Sheets that contain selenium: density of states near the Fermi level, mean nearest-neighbour distance and layer spacing

The table below lists the density of states near the Fermi level, mean nearest-neighbour distance and layer spacing of 10 sheets that contain selenium, all of which were calculated with PBE+D3(BJ) in GPAW 26.7.0.

| crystal | form | DOS within 0.2 eV of the Fermi level (states/eV per atom) | mean nearest-neighbour distance (Å) | layer spacing (Å) |
|---|---|---|---|---|
| ZrTeSe | turned 180°, Se over Se | 0.27 | 2.7491 | 6.51 |
| HfTeSe | parallel, Te over Se | 0.21 | 2.7375 | 7.04 |
| HfSnSe4 | 2 layers | 0.22 | 2.6872 | 6.13 |
| HfTaSe4 | 3 layers | 0.38 | 2.6151 | 6.09 |
| TiTeSe | turned 180°, Se over Te | 0.43 | 2.6084 | 6.90 |
| TaSe2 | 5 layers | 0.58 | 2.5959 | 6.36 |
| TiSnSe4 | 4 layers | 0.27 | 2.5928 | 5.95 |
| Ta2Nb2Se7S | 2 layers | 0.56 | 2.5502 | 6.32 |
| TaSeS | 4 layers | 0.76 | 2.5113 | 6.14 |
| Cr2SeS2 | parallel, S over a deeper S | 0.67 | 2.2483 | 9.46 |

The mean nearest-neighbour distance ranges from 2.2483 Å for Cr2SeS2, which has the smallest mean nearest-neighbour distance, up to 2.7491 Å for ZrTeSe, which has the largest mean nearest-neighbour distance. The mean nearest-neighbour distance and the density of states near the Fermi level appear to be inversely linked, since a larger mean nearest-neighbour distance generally comes with a lower density of states near the Fermi level in this set.

One exception can be seen when comparing TiTeSe with TiSnSe4. Although TiTeSe has the larger mean nearest-neighbour distance (2.6084 Å against 2.5928 Å), its density of states near the Fermi level of 0.43 states/eV per atom is higher than that of TiSnSe4, which is 0.27 states/eV per atom. TaSe2 and TiSnSe4 have nearly the same mean nearest-neighbour distance (2.5959 Å and 2.5928 Å), but their density of states near the Fermi level differs clearly, being 0.58 states/eV per atom for TaSe2 and 0.27 states/eV per atom for TiSnSe4.